## Point defects in crystals that contain oxygen and their maximum gap near the Fermi level and maximum atomic spin moment

We calculated the maximum gap near the Fermi level and maximum atomic spin moment of 8 point defects in crystals that contain oxygen with r2SCAN+rVV10, using the unnamed code, and collected the results in the table. The structures used here come from an earlier relaxation with r2SCAN, a different method.

```
crystal      crystal structure                            defect  max. gap near the Fermi level (eV)  max. spin moment of an atom (μB)
MnCO3                     R-3c  O interstitial, cell of 41 atoms                                 2.8                             4.238
Ba3SrMo4O16                 P1         N-doped, cell of 48 atoms                                 2.4                             0.555
Y2Si2O7                 P2_1/m        Bi-doped, cell of 44 atoms                                 3.6                             0.240
Al5HO8                  P6_3mc        Ge-doped, cell of 28 atoms                                 2.7                             0.176
Al2SiGeO7                   Cm        Sb-doped, cell of 44 atoms                                 1.8                             0.165
BaAl2O4                 P6_322        Zn-doped, cell of 42 atoms                                 4.1                             0.157
Lu3GaO6                    R-3        Cd-doped, cell of 40 atoms                                 3.9                             0.101
Ca2NbBiO6                 Amm2        La-doped, cell of 40 atoms                                 1.3                             0.079
```

There is no clear tendency between maximum gap near the Fermi level and maximum atomic spin moment among these crystals. The maximum gap near the Fermi level ranges from 1.3 eV for La-doped Ca2NbBiO6 up to 4.1 eV for Zn-doped BaAl2O4.